Debye temperature, shear modulus and elastic constant C11 of crystals of space group I-4 that contain tin

Calculations with PET-OMat-S in UPET give the Debye temperature, shear modulus and elastic constant C11 of the 9 crystals of space group I-4 that contain tin listed in the table below.

| crystal | elastic Debye temperature (K) | shear modulus (GPa) | C11 (GPa) |
|---|---|---|---|
| Si4SnC5 | 881 | 154.9 | 362 |
| LiSnBO4 | 465 | 41.5 | 141 |
| Si4Ge5Sn | 381 | 46.4 | 119 |
| Be2GeSnAs4 | 347 | 42.2 | 104 |
| Li2BeSnS4 | 336 | 21.1 | 64 |
| MgCdSn2P4 | 303 | 29.1 | 81 |
| BeAg2SnSe4 | 204 | 17.4 | 68 |
| CdCuAgSnSe4 | 190 | 15.9 | 62 |
| MgCu2SnTe4 | 189 | 16.7 | 56 |

- The highest shear modulus in the table belongs to Si4SnC5 (154.9 GPa), the lowest to CdCuAgSnSe4 (15.9 GPa).
- On the whole, the Debye temperature is higher where the shear modulus is higher. This is a tendency, not a strict law.
- The tendency does not hold for Si4Ge5Sn and LiSnBO4. Here the crystal with the higher shear modulus, Si4Ge5Sn (46.4 GPa against 41.5 GPa), has the lower Debye temperature: 381 K against 465 K.